### Crystals of two elements: maximum zone-centre phonon frequency without LO shift, minimum optical phonon frequency and mean nearest-neighbour distance

Consider 15 crystals of two elements. For each of them, maximum zone-centre phonon frequency without LO shift, minimum optical phonon frequency and mean nearest-neighbour distance were calculated with Tersoff, using LAMMPS, and the results are collected in the table.

| crystal | max. phonon at Γ, no LO shift (cm⁻¹) | min. optical phonon at Γ (cm⁻¹) | mean nearest-neighbour distance (Å) |
|---|---|---|---|
| SiGe7 (Amm2) | 418.5 | 109.77 | 2.4253 |
| SiGe7 (P-4m2) | 432.7 | 100.35 | 2.4320 |
| SiGe3 (P-4m2) | 434.2 | 169.06 | 2.4159 |
| Si5Ge9 (R3m) | 500.7 | 48.80 | 2.4021 |
| SiGe (Pmna) | 517.9 | 118.87 | 2.3817 |
| Si3Ge (P-6m2) | 521.3 | 86.44 | 2.3640 |
| Si7Ge (Amm2) | 527.7 | 136.78 | 2.3570 |
| Si11Ge3 (R3m) | 528.5 | 54.71 | 2.3636 |
| Si3Ge (P2/m) | 528.6 | 133.35 | 2.3613 |
| Si5Ge (Imm2) | 530.9 | 169.03 | 2.3592 |
| Si9C (Imm2) | 820.5 | 131.79 | 2.1630 |
| Si9C (R3m) | 1116.6 | 92.84 | 2.2092 |
| SiO2 (I-42d) | 1230.4 | 140.11 | 1.6373 |
| SiO2 (P6_322) | 1238.5 | -186.80 | 1.6383 |
| SiO2 (Imma) | 1239.9 | -194.58 | 1.6382 |

Mean nearest-neighbour distance and maximum zone-centre phonon frequency without LO shift tend to move in opposite directions here, a larger mean nearest-neighbour distance mostly coming with a lower maximum zone-centre phonon frequency without LO shift. Against the tendency, Si3Ge (P2/m) combines a larger mean nearest-neighbour distance than Si7Ge (2.3613 Å against 2.3570 Å) with a maximum zone-centre phonon frequency without LO shift that is higher (528.6 cm⁻¹ against 527.7 cm⁻¹). Of all entries, SiGe7 (P-4m2) shows the largest mean nearest-neighbour distance (2.4320 Å), while SiO2 (I-42d) shows the smallest (1.6373 Å).

Look at the sign of each phonon frequency in the table. A negative sign indicates an imaginary frequency, and this means the structure is unstable in the present form.